Computed Fermi velocity and density of states near the Fermi level of crystals of space group I4/mmm

For 9 crystals of space group I4/mmm I ran rSCAN calculations in GPAW 26.7.0. The table gives the resulting Fermi velocity and density of states near the Fermi level. All structures had been relaxed with PBEsol first. The mean atomic mass is not a calculated result. It follows from the formula.

```
crystal  mean Fermi velocity (×10⁵ m/s)  mean atomic mass (u)  DOS within 0.2 eV of the Fermi level (states/eV per atom)
HfAu2                              3.14                   191                                                      0.460
TaRe2                              6.70                   184                                                      0.610
ZrAu2                              2.52                   162                                                      0.530
ZrTa2                              3.96                   151                                                      1.190
ScAu2                              6.12                   146                                                      0.327
TaMo2                              8.14                   124                                                      0.405
MoGe2                              4.16                    80                                                      0.168
Li3In                              7.80                    34                                                      0.349
Li3Al                              7.39                    12                                                      0.359
```

A higher mean atomic mass tends to go with a higher density of states near the Fermi level, though not in every case. One exception: HfAu2 has a higher mean atomic mass than ZrTa2, 191 u against 151 u, but its density of states near the Fermi level is lower, 0.460 states/eV per atom against 1.190 states/eV per atom. The density of states near the Fermi level is highest for ZrTa2, with 1.190 states/eV per atom, and lowest for MoGe2, with 0.168 states/eV per atom. Crystals that contain tantalum (3 of them) show a mean density of states near the Fermi level of 0.735 states/eV per atom. The others show 0.365 states/eV per atom.